Calculated surface energy, work function and band gap of films with (11-20) faces

In this example we computed the surface energy, work function and band gap of 15 films with (11-20) faces. Every calculation used PBEsol and was run in VASP.

```
crystal            crystal structure   film  surface energy (J/m²)  work function (eV)  band gap (eV)
AlB2AsP2(11-20)                 P3m1  5.0 Å                   0.96                5.30            0.0
PtRu(11-20)                  WC type  5.5 Å                   2.76                5.00            0.0
Al3CuPt(11-20)                  P3m1  4.2 Å                   1.42                4.73            0.0
GeSiC2(11-20)                    R3m  9.5 Å                   2.03                4.72            0.0
Fe2Ni2AsP(11-20)                R-3m  5.6 Å                   1.62                4.56            0.0
TaWN2(11-20)                   P-6m2  5.8 Å                   2.54                4.53            0.0
InCuAgSn(11-20)                 P3m1  6.4 Å                   0.75                4.26            0.0
Mg3Bi2(11-20)                  P-3m1  9.3 Å                   0.52                4.10            0.0
NaCrS2(11-20)                   R-3m  3.5 Å                   0.61                3.86            0.0
LaHg2(11-20)                  P6/mmm  7.5 Å                   1.00                3.83            0.0
Li2Mg4CoAu(11-20)               R-3m  6.8 Å                   1.03                3.82            0.0
CdPb(11-20)                  WC type  6.8 Å                   0.32                3.75            0.0
NaRhO2(11-20)                   R-3m  9.4 Å                   1.91                3.65            0.0
ZrSiC2(11-20)                    R3m  4.9 Å                   1.75                3.65            0.0
HfN(11-20)                  wurtzite  5.2 Å                   1.40                3.09            0.0
```

Of all the crystals, PtRu(11-20) had the highest surface energy (2.76 J/m²), while CdPb(11-20) had the lowest (0.32 J/m²). We looked for a trend between the work function and the surface energy and did not find one in this table.